Listed below are 10 crystals of three elements with their transverse speed of sound, longitudinal speed of sound and elastic constant C13, as calculated with PET-OMat-S in UPET. The mean atomic mass was not a calculated result. It followed directly from the chemical formula.

```
crystal   structure  transverse speed of sound (km/s)  longitudinal speed of sound (km/s)  mean atomic mass (u)  C13 (GPa)
MgZn4Se5        R3m                              2.28                                 4.3                  68.1         30
Al2PdGe2      P-3m1                              1.06                                 3.9                  61.1         68
GaIn3Sb4        R3m                              1.84                                 3.4                 112.7         21
TaSiSn       P3_212                              2.68                                 4.8                 109.2        102
TiAlC2         R-3m                              4.70                                 9.0                  24.7        157
MnInGe       P4/nmm                              2.33                                 3.9                  80.8         26
TiCu2Ag       I-4m2                              1.96                                 4.5                  70.7        113
TiAgPt2      P4/mmm                              1.86                                 4.1                 136.5        148
ZrAlC2         R-3m                              3.59                                 7.2                  35.6        116
ZrMoN2         P312                              4.08                                 7.5                  53.8        187
```

A higher elastic constant C13 mostly went together with a higher longitudinal speed of sound. An exception was TiAgPt2: its elastic constant C13 of 148 GPa was higher than the 102 GPa of TaSiSn, yet its longitudinal speed of sound, 4.1 km/s, was lower than that of TaSiSn, 4.8 km/s.